Films that contain hafnium: work function and density of states near the Fermi level

The table below lists 6 films that contain hafnium with their work function and density of states near the Fermi level, all calculated with PBE in SIESTA. The geometries come from an earlier relaxation with LDA.

```
crystal          crystal structure                     film  work function (eV)  DOS within 0.2 eV of the Fermi level (states/eV per atom)
HfC(001)                 rock salt                    6.9 Å                3.64                                                      0.163
HfTi5N6(100)                  C2/m                    4.5 Å                2.90                                                      0.463
HfGe2(001)                    Cmcm                    5.6 Å                4.05                                                      0.473
ZrHfN2(11-20)                P-6m2                    9.4 Å                3.17                                                      0.493
Hf2Si(101)                       –  10 Å, Si at the surface                3.10                                                      0.609
Hf10Al2Si3(101)                  –  10 Å, Al at the surface                3.35                                                      0.780
```

The work function does not follow the density of states near the Fermi level in any obvious way here.